Calculated Fermi velocity, density of states near the Fermi level and elastic constant C33 are given below for 7 crystals that contain aluminium. All values were obtained with r2SCAN using VASP 6.6.1.

\begin{tabular}{lrrrr}
\hline
crystal & structure & mean Fermi velocity (×10⁵ m/s) & DOS within 0.2 eV of the Fermi level (states/eV per atom) & C33 (GPa) \\
\hline
MnAl2 & P4/mmm & 5.07 & 0.4 & 298.16 \\
V2Al & I4/mmm & 2.99 & 0.8 & 249.30 \\
AlAu & R-3m & 11.18 & 0.3 & 240.87 \\
AlCu2 & I4/mmm & 11.07 & 0.2 & 210.53 \\
MgAl & P4/mmm & 12.07 & 0.4 & 108.12 \\
BaAlGa & P-6m2 & 3.38 & 0.6 & 71.75 \\
BaAlSn & P-6m2 & 5.32 & 0.5 & 59.18 \\
\hline
\end{tabular}

The elastic constant C33 ranges from 59.18 GPa for BaAlSn to 298.16 GPa for MnAl2. Knowing the Fermi velocity of a crystal in this set gives little indication of its elastic constant C33.